Using GPAW 26.7.0 with PBE, we calculated the band gap, effective electron mass and effective hole mass of 7 crystals of space group Cm. The table summarizes the values. The crystal structures had been relaxed with PBEsol before these calculations were run. The mean atomic mass in the table is not a result of the calculations. It follows directly from the formula.

```json
[
  {"crystal": "KPH2SO3", "band gap (eV)": 4.8, "mean atomic mass (u)": 19.02, "electron mass (mₑ)": 0.46, "hole mass (mₑ)": 7.2},
  {"crystal": "Y2SiGeO7", "band gap (eV)": 4.6, "mean atomic mass (u)": 35.50, "electron mass (mₑ)": 0.48, "hole mass (mₑ)": 3.1},
  {"crystal": "ZnCd6S7", "band gap (eV)": 1.2, "mean atomic mass (u)": 68.88, "electron mass (mₑ)": 0.13, "hole mass (mₑ)": 0.3},
  {"crystal": "ZnCd3HgS5", "band gap (eV)": 0.8, "mean atomic mass (u)": 76.35, "electron mass (mₑ)": 0.11, "hole mass (mₑ)": 0.3},
  {"crystal": "Ga2InP3", "band gap (eV)": 1.2, "mean atomic mass (u)": 57.86, "electron mass (mₑ)": 0.19, "hole mass (mₑ)": 0.3},
  {"crystal": "Ga5InAs2P4", "band gap (eV)": 0.9, "mean atomic mass (u)": 61.43, "electron mass (mₑ)": 0.09, "hole mass (mₑ)": 0.2},
  {"crystal": "AlGa7As6P2", "band gap (eV)": 0.9, "mean atomic mass (u)": 64.16, "electron mass (mₑ)": 0.07, "hole mass (mₑ)": 0.1}
]
```

The mean atomic mass and the band gap mostly move in opposite directions. A crystal with a higher mean atomic mass usually has a smaller band gap. One exception: ZnCd6S7 has a higher mean atomic mass than Ga5InAs2P4 (68.88 u against 61.43 u), while the band gap of ZnCd6S7 is larger (1.2 eV against 0.9 eV). Splitting the table by whether the crystals contain gallium gives 3 crystals with a mean band gap of 1.0 eV, and a mean of 2.8 eV for the rest. Of the crystals in the table, KPH2SO3 has the largest band gap, at 4.8 eV, and ZnCd3HgS5 has the smallest, at 0.8 eV.